This table reports calculated formation energy, density and volume per atom for 11 crystals that contain cobalt. All values come from PBE calculations performed in CP2K.

```
crystal	structure	formation energy (eV/atom)	density (g/cm³)	volume per atom (Å³)
Lu2CoIrC2	Pmmm	-0.43	11.527	15.0
CoSb2	Pa-3	0.09	7.959	21.0
VCo2PdSi2	P2_1/m	-0.49	7.425	12.4
CoNiW2Si8	P2/m	-0.08	6.797	14.5
CoPdRuSi6	Imm2	-0.29	5.536	14.5
BaCo2CN	Fmmm	-0.10	5.368	17.4
CoNiMo2Si8	P2/m	-0.15	5.122	14.4
MgCo2O4	spinel	-1.52	4.960	9.9
Co4NiSi10	I4/mmm	-0.38	4.939	12.9
CoNi2Si6	Immm	-0.39	4.857	13.1
CoNi3Si8	P4/mmm	-0.36	4.817	13.2
```

- Of all entries, CoSb2 has the highest formation energy and MgCo2O4 the lowest formation energy, at 0.09 eV/atom and -1.52 eV/atom respectively.
- In the majority of cases, the crystals of larger volume per atom are also those of higher formation energy.
- One departure from the trend concerns Lu2CoIrC2 and CoNiMo2Si8. With 15.0 Å³ against 14.4 Å³, Lu2CoIrC2 has the larger volume per atom, but its formation energy (-0.43 eV/atom) is lower than that of CoNiMo2Si8 (-0.15 eV/atom).

PBE usually gives volumes slightly larger than measured, and therefore densities that are slightly too low.